The elastic constant C13, density and bulk modulus given here for 6 crystals that contain selenium are calculated values, obtained with SevenNet-l3i5 in SevenNet.

```
crystal	C13 (GPa)	density (g/cm³)	bulk modulus (GPa)
ZnHg4Te4Se (I-4)	32.20	7.10	37
ScInSe3 (R-3c)	32.35	4.95	46
Pb3TeSeS (P3m1)	34.83	7.75	44
MgZn4Se5 (R3m)	35.12	4.65	54
Zn6Se5S (R3)	36.31	4.90	59
Zn2SeS (P-4m2)	54.49	4.58	65
```

As a rule, crystals whose bulk modulus is higher also have a higher elastic constant C13. The tendency is not followed by ScInSe3 and Pb3TeSeS. Although the bulk modulus of ScInSe3 is higher (46 GPa against 44 GPa), its elastic constant C13 is lower than that of Pb3TeSeS (32.35 GPa against 34.83 GPa).

With 54.49 GPa, the elastic constant C13 of Zn2SeS is the highest in the table. That of ZnHg4Te4Se, 32.20 GPa, is the lowest. Averaged over the 3 crystals that contain sulfur, the elastic constant C13 is 41.88 GPa, compared with 33.22 GPa for the rest of the table.